Calculations with SevenNet-l3i5+D3(BJ), performed in SevenNet 0.13.0, provide the volumes per atom of the 11 crystals of three elements gathered in the following table. Unlike the other columns, the mean atomic mass is fixed by the formula and needs no calculation.

| crystal | structure | volume per atom (Å³) | mean atomic mass (u) |
|---|---|---|---|
| SnPbI4 | P2/m | 41.0 | 139 |
| Bi4Se5S | Pm | 27.8 | 126 |
| MnCdSe2 | P3m1 | 26.8 | 81 |
| GaAlAs2 | Cm | 22.9 | 62 |
| Na3SbS4 | I-43m | 21.5 | 40 |
| W4SeS7 | P3m1 | 17.7 | 87 |
| PbZrO3 | P4mm | 14.9 | 69 |
| LaAlO3 | P3m1 | 13.3 | 43 |
| HfTi3O8 | Cm | 12.7 | 38 |
| LiNbO3 | R-3 | 11.2 | 30 |
| LaAlO3 | I4/mcm | 10.9 | 43 |

Of all entries, SnPbI4 shows the largest volume per atom and LaAlO3 (I4/mcm) the smallest. On the whole, the volume per atom is larger where the mean atomic mass is higher, although the trend is not strict.

Not every pair follows this pattern. Although W4SeS7 has a higher mean atomic mass than GaAlAs2, 87 u versus 62 u, its volume per atom of 17.7 Å³ is smaller than that of GaAlAs2, which is 22.9 Å³. For the 5 entries that contain oxygen, the mean volume per atom comes to 12.6 Å³. The other entries average 26.3 Å³.